# A comparison of minimum direct gaps across crystals of four elements

This table collects calculated minimum direct gaps for 13 crystals of four elements. The calculations were carried out in VASP 6.6.1 with mBJ. The crystal structures had already been relaxed with HSE06 before these calculations were done. The mean atomic mass was not calculated but simply worked out from each formula.

```
crystal	structure	minimum direct gap (eV)	mean atomic mass (u)
Mg2TiGeO6	C2/m	3.5	27
LaY2Al3O9	Cm	3.6	36
LiAl2AgS4	I-4	4.1	37
Sr2NbAlO6	P4/mmm	2.0	39
LaY2Sc3O9	Cm	4.6	40
BaCaSn2O6	P4/mmm	2.9	51
Ba2TaAlO6	Fm-3m	4.8	58
LuScTa2O8	I-4m2	5.0	59
Ba2LaNbO6	C2/m	4.2	60
MgCu2GeSe4	I-4	0.9	67
Zn4CdSe3S2	R3m	2.7	67
InB4Sb4P	I-4	1.5	68
Ba2LaTaO6	R-3	5.0	69
```

InB4Sb4P and Ba2LaTaO6 have almost the same mean atomic mass (68 u and 69 u), but their minimum direct gap differs clearly, at 1.5 eV and 5.0 eV. For these crystals, the mean atomic mass and the minimum direct gap seem to vary independently of each other. The mean minimum direct gap is 4.9 eV for the 3 crystals that contain tantalum and 3.0 eV for all the others. These results do not show whether all of the crystals can be made in practice, and some of them have only been proposed on paper.